Calculated values of maximum gap near the Fermi level, change in volume per atom and distance to the site's neighbours are reported here for 10 aluminium-doped crystals. All calculations used r2SCAN as implemented in the unnamed code.

\begin{tabular}{lrrrrr}
\hline
crystal & crystal structure & defect & max. gap near the Fermi level (eV) & change in volume (\%) & mean distance to neighbours (Å) \\
\hline
Mg2HfGeO6 & R3 & Al-doped, cell of 40 atoms & 4.72 & -1.833 & 1.9382 \\
Bi2SeO2 & I4/mmm & Al-doped, cell of 25 atoms & 1.13 & -0.688 & 1.8312 \\
MgZnSn2O6 & R3 & Al-doped, cell of 40 atoms & 2.55 & -0.397 & 1.9245 \\
Cd3Hg3Te4Se2 & Cm & Al-doped, cell of 24 atoms & 0.27 & -0.191 & 2.6627 \\
MgZn2O3 & I-4m2 & Al-doped, −2.4\% biaxial strain in the (001) plane, cell of 30 atoms & 1.85 & -0.047 & 1.7839 \\
MgGeP2 & Pna2\_1 & Al-doped, cell of 32 atoms & 1.69 & 0.135 & 2.3569 \\
Si4GeSn & P3m1 & Al-doped, cell of 24 atoms & 0.45 & 0.830 & 2.4490 \\
Si7SnC8 & F-43m & Al-doped, cell of 32 atoms & 1.83 & 0.870 & 2.0130 \\
Zn3Hg3Te2Se3S & P31m & Al-doped, cell of 36 atoms & 0.34 & 1.280 & 2.5131 \\
Si7C & Pmm2 & Al-doped, cell of 32 atoms & 0.21 & 4.304 & 2.4331 \\
\hline
\end{tabular}

Of all entries, Al-doped Cd3Hg3Te4Se2 shows the largest distance to the site's neighbours (2.6627 Å) and Al-doped MgZn2O3 the smallest (1.7839 Å). Distance to the site's neighbours and maximum gap near the Fermi level tend to move in opposite directions here. Crystals with a larger distance to the site's neighbours mostly show a smaller maximum gap near the Fermi level. The tendency does not hold for Al-doped Mg2HfGeO6 compared with Al-doped Bi2SeO2. With distance to the site's neighbours values of 1.9382 Å and 1.8312 Å, their maximum gaps near the Fermi level are 4.72 eV and 1.13 eV, so the maximum gap near the Fermi level of Al-doped Mg2HfGeO6 is larger. Mean distance to the site's neighbours: 1.8695 Å for the 4 crystals that contain oxygen, 2.4046 Å for the remaining ones. The distance to the site's neighbours of Al-doped Mg2HfGeO6 (1.9382 Å) is close to that of Al-doped MgZnSn2O6 (1.9245 Å), while their maximum gaps near the Fermi level are 4.72 eV and 2.55 eV.